**Results for hydrogen interstitials in crystals that contain oxygen: maximum shift of a host atom, defect formation energy, maximum atomic spin moment and maximum gap near the Fermi level**

Using the unnamed code and PBEsol, we obtained the maximum shift of a host atom, defect formation energy, maximum atomic spin moment and maximum gap near the Fermi level of 8 hydrogen interstitials in crystals that contain oxygen, listed in the table that follows.

| crystal | crystal structure | defect | max. shift of a host atom (Å) | defect formation energy (eV) | max. spin moment of an atom (μB) | max. gap near the Fermi level (eV) |
|---|---|---|---|---|---|---|
| GaCuW2O8 | P2 | H interstitial, cell of 25 atoms | 0.289 | 0.59 | 0.275 | 0.28 |
| AlInCu2O4 | C2/m | H interstitial, −0.5% biaxial strain in the (001) plane, cell of 33 atoms | 0.165 | 0.68 | 0.181 | 0.51 |
| Ba4Ti2PtO10 | Cmce | H interstitial, cell of 35 atoms | 0.480 | 0.62 | 0.408 | 0.58 |
| Ti2SnO6 | C2 | H interstitial, cell of 37 atoms | 1.001 | 0.44 | 0.121 | 2.27 |
| Gd2O3 | P-3m1 | H interstitial, cell of 31 atoms | 0.200 | 1.88 | 6.722 | 2.99 |
| Na3VO4 | I-42m | H interstitial, +2.4% biaxial strain in the (001) plane, cell of 33 atoms | 0.449 | 1.19 | 0.507 | 3.12 |
| HfTiO4 | C2/m | H interstitial, cell of 37 atoms | 0.377 | 0.72 | 0.355 | 3.30 |
| ScAlO3 | R3c | H interstitial, cell of 71 atoms | 0.164 | 3.13 | 0.065 | 4.79 |

On the whole, the defect formation energy rises with the maximum gap near the Fermi level. One departure concerns the H interstitial in Ti2SnO6 and the H interstitial in AlInCu2O4. With 2.27 eV, the H interstitial in Ti2SnO6 has a larger maximum gap near the Fermi level than the H interstitial in AlInCu2O4 with 0.51 eV, but its defect formation energy is lower: 0.44 eV compared with 0.68 eV. Of all the entries, the H interstitial in ScAlO3 reaches the largest maximum gap near the Fermi level (4.79 eV), while the H interstitial in GaCuW2O8 has the smallest maximum gap near the Fermi level (0.28 eV).

The defects considered here are neutral. Their energies are given for atoms exchanged with the pure elements.